I calculated lattice parameter c and density for 10 crystals with the wurtzite structure with SevenNet-l3i5, using SevenNet 0.13.0. The results are collected in the table below.

| crystal | c (Å) | density (g/cm³) |
|---|---|---|
| BeO | 4.4049 | 2.973 |
| SiC | 5.0692 | 3.170 |
| MgO | 5.1045 | 2.741 |
| GaN | 5.2425 | 5.928 |
| LiCl | 6.2713 | 1.662 |
| HgS | 6.9456 | 7.124 |
| ZnTe | 7.1782 | 5.401 |
| CdSe | 7.1798 | 5.301 |
| SiPb | 7.4043 | 6.095 |
| HgTe | 7.7259 | 7.362 |

Of all the crystals, HgTe has the highest density, at 7.362 g/cm³, and LiCl has the lowest, at 1.662 g/cm³. As a rule, the lattice parameter c is larger where the density is higher, though not in every case. This does not hold for SiC and LiCl. Although SiC has the higher density (3.170 g/cm³ against 1.662 g/cm³), its lattice parameter c of 5.0692 Å is smaller than that of LiCl, 6.2713 Å. Likewise, GaN does not follow the tendency when compared with CdSe. With 5.928 g/cm³ it has the higher density (against 5.301 g/cm³ for CdSe), while its lattice parameter c is smaller than that of CdSe, at 5.2425 Å versus 7.1798 Å.